Calculated net spin moments per atom for crystals that contain silver

We calculated the net spin moments per atom of 9 crystals that contain silver with WC. The calculations were run in FLEUR, and the results are collected in the table below. Before these calculations, the structures had been relaxed with another method, PBEsol. The mean atomic mass listed here follows from the formula alone and is not an output of the calculations.

<table>
<tr><th>crystal</th><th>net moment per atom (μB)</th><th>mean atomic mass (u)</th></tr>
<tr><td>GdAg (CsCl type)</td><td>3.6</td><td>132.56</td></tr>
<tr><td>Li3Nd2Ag (R-3m)</td><td>1.5</td><td>69.53</td></tr>
<tr><td>PrScZnAg (P4mm)</td><td>0.6</td><td>89.78</td></tr>
<tr><td>Ni2AgAu (Pmm2)</td><td>0.2</td><td>105.56</td></tr>
<tr><td>Cr3Ag2TeSe4S2 (P3)</td><td>0.2</td><td>73.28</td></tr>
<tr><td>Cr3Ag2TeS6 (P-62m)</td><td>0.2</td><td>57.64</td></tr>
<tr><td>Li4In2CoAg (R3m)</td><td>0.1</td><td>53.03</td></tr>
<tr><td>AgIr (P4/mmm)</td><td>0.0</td><td>150.05</td></tr>
<tr><td>InCoAgAu (I-4m2)</td><td>0.0</td><td>119.65</td></tr>
</table>

The mean atomic mass does not follow the net spin moment per atom in any clear way across the crystals listed.